Below are the Fermi velocity and volume per atom of 8 crystals that contain ruthenium. These were computed, not measured. We used LDA as run in VASP 6.6.1.

| crystal | structure | mean Fermi velocity (×10⁵ m/s) | volume per atom (Å³) |
|---|---|---|---|
| NbCuPtRu | P4mm | 3.45 | 14.3 |
| HfRu3 | Cu3Au type | 4.64 | 14.5 |
| Al2NiRu | Heusler | 4.63 | 12.2 |
| NiRu2 | Immm | 3.94 | 12.2 |
| Ru2N | R-3m | 4.75 | 10.6 |
| NbPtIrRu | P4mm | 4.07 | 14.8 |
| ScRu | CsCl type | 5.48 | 15.5 |
| AgRu | P4/mmm | 3.91 | 14.6 |

The volume per atom ranged from 10.6 Å³ for Ru2N to 15.5 Å³ for ScRu. No clear pattern connected Fermi velocity with volume per atom among these crystals.